**Work function, layer spacing and density of states near the Fermi level of sheets that contain selenium**

The following table gives calculated values for the work function, layer spacing and density of states near the Fermi level of 11 sheets that contain selenium. All values come from rev-vdW-DF2 calculations performed in VASP 6.6.1.

```
crystal                              form  work function (eV)  layer spacing (Å)  DOS within 0.2 eV of the Fermi level (states/eV per atom)
ZrMoTe2Se2                       2 layers                 5.0               7.14                                                      0.527
MnSeS                            2 layers                 5.5               5.86                                                      0.462
ReMoSe4                          2 layers                 4.5               6.57                                                      0.445
MnPSe3                           2 layers                 5.0               6.65                                                      0.411
Bi3Se4                           2 layers                 4.8              12.53                                                      0.368
TiSe2       parallel, Se over a deeper Se                 5.5               6.05                                                      0.309
Ga2TeSe2                         3 layers                 5.5               9.59                                                      0.291
HfSnSe4                          3 layers                 6.0               6.20                                                      0.279
Zr4Te5Se3                        2 layers                 5.1               6.55                                                      0.258
AlCuSe2                          3 layers                 4.7               6.51                                                      0.198
Ta2PdSe6                         2 layers                 5.3               6.23                                                      0.152
```

Within this set, the layer spacing does not follow the density of states near the Fermi level in any recognizable way. Of all the entries, ZrMoTe2Se2 shows the highest density of states near the Fermi level (0.527 states/eV per atom) and Ta2PdSe6 the lowest (0.152 states/eV per atom).